**Aluminium vacancies in crystals that contain nitrogen: maximum shift of a host atom, outward shift of the neighbours and gap between filled and empty levels**

Here are the maximum shift of a host atom, outward shift of the neighbours and gap between filled and empty levels of 18 aluminium vacancies in crystals that contain nitrogen, as obtained from PBEsol calculations with VASP.

```
crystal     crystal structure                                                                  defect  max. shift of a host atom (Å)  mean outward shift of neighbours (Å)  gap between filled and empty levels (eV)
Ga3AlN4                 P-43m                                            Al vacancy, cell of 31 atoms                          0.225                                  0.23                                       0.4
Al2In5N7                   C2                                            Al vacancy, cell of 27 atoms                          0.391                                  0.31                                       0.3
Al5GaN6                  P31m                              Al vacancy (site 2 of 2), cell of 35 atoms                          0.203                                  0.19                                       0.3
GaAlN2                   P3m1                                            Al vacancy, cell of 35 atoms                          0.233                                  0.23                                       0.2
La3Al3N2O6                 Cm                              Al vacancy (3-fold site), cell of 27 atoms                          1.696                                  0.11                                       0.2
ScAl3In2N6               P31m                                            Al vacancy, cell of 35 atoms                          0.409                                  0.32                                       0.1
Al3GaIn2N6                 Cm                              Al vacancy (site 2 of 3), cell of 35 atoms                          0.331                                  0.29                                       0.1
Al2PN                    P3m1                              Al vacancy (3-fold site), cell of 35 atoms                          0.476                                  0.47                                       0.0
AlN                 rock salt   Al vacancy, +0.8% biaxial strain in the (111) plane, cell of 31 atoms                          0.090                                  0.09                                       0.0
Al5InN6                    Cm                              Al vacancy (site 2 of 5), cell of 23 atoms                          0.331                                  0.24                                       0.0
AlGaPN                   P3m1                                            Al vacancy, cell of 35 atoms                          0.448                                  0.44                                       0.0
Sc2AlN3                 P-3m1                                            Al vacancy, cell of 23 atoms                          0.124                                  0.12                                       0.0
InAlN2                   P3m1  Al vacancy, +1.6% biaxial strain in the (0001) plane, cell of 35 atoms                          0.448                                  0.41                                       0.0
ScAlN2                 P4/mmm                                            Al vacancy, cell of 31 atoms                          0.237                                  0.21                                       0.0
Al4GaN5                   R3m                              Al vacancy (site 2 of 4), cell of 39 atoms                          0.256                                  0.24                                       0.0
Al2Ga3InN6                 Cm                              Al vacancy (site 1 of 2), cell of 35 atoms                          0.345                                  0.30                                       0.0
ScAl3N4                 Pm-3m                                            Al vacancy, cell of 31 atoms                          0.183                                  0.16                                       0.0
Sc2AlInN4                P3m1                                            Al vacancy, cell of 31 atoms                          0.346                                  0.26                                       0.0
```

There is a tendency for the maximum shift of a host atom to be larger where the outward shift of the neighbours is larger. The Al vacancy in Al3GaIn2N6 and the Al vacancy in La3Al3N2O6 go against this: the outward shift of the neighbours of the Al vacancy in Al3GaIn2N6 is larger (0.29 Å against 0.11 Å), yet its maximum shift of a host atom is smaller (0.331 Å against 1.696 Å).